### Survey of sheets that contain selenium with respect to mean nearest-neighbour distance and energy above the bulk

This section reports calculated mean nearest-neighbour distance and energy above the bulk for 11 sheets that contain selenium. All values were obtained with PET-OMat-S+D3(BJ) as implemented in UPET.

| crystal | form | mean nearest-neighbour distance (Å) | energy above the bulk (J/m²) |
|---|---|---|---|
| CdPSe3 | single layer | 2.3292 | 0.30 |
| Bi2Se3 | 2 layers | 2.9024 | 0.36 |
| TiPtSnSe6 | single layer | 2.5546 | 0.47 |
| WSe2 | 2 layers | 2.5493 | 0.56 |
| GeSn3Se8 | 2 layers | 2.6562 | 0.39 |
| GaTlTeSe | 2 layers | 2.6829 | 0.32 |
| GaIn3Se3S | 2 layers | 2.5452 | 0.32 |
| AsPTeSe2 | single layer | 2.5094 | 0.52 |
| GaSe | 4 layers | 2.4647 | 0.31 |
| MoSe2 | single layer | 2.5294 | 0.54 |
| ScInSe3 | 3 layers | 2.5954 | 0.48 |

The energy above the bulk ranges from 0.30 J/m² for CdPSe3 to 0.56 J/m² for WSe2. In this table, the energy above the bulk shows no clear dependence on the mean nearest-neighbour distance. For the 3 crystals that contain gallium, the energy above the bulk averages 0.32 J/m². The corresponding figure for the other crystals is 0.45 J/m². For GaIn3Se3S and MoSe2, the mean nearest-neighbour distance values of 2.5452 Å and 2.5294 Å are nearly equal, whereas the energy above the bulk values of 0.32 J/m² and 0.54 J/m² are not.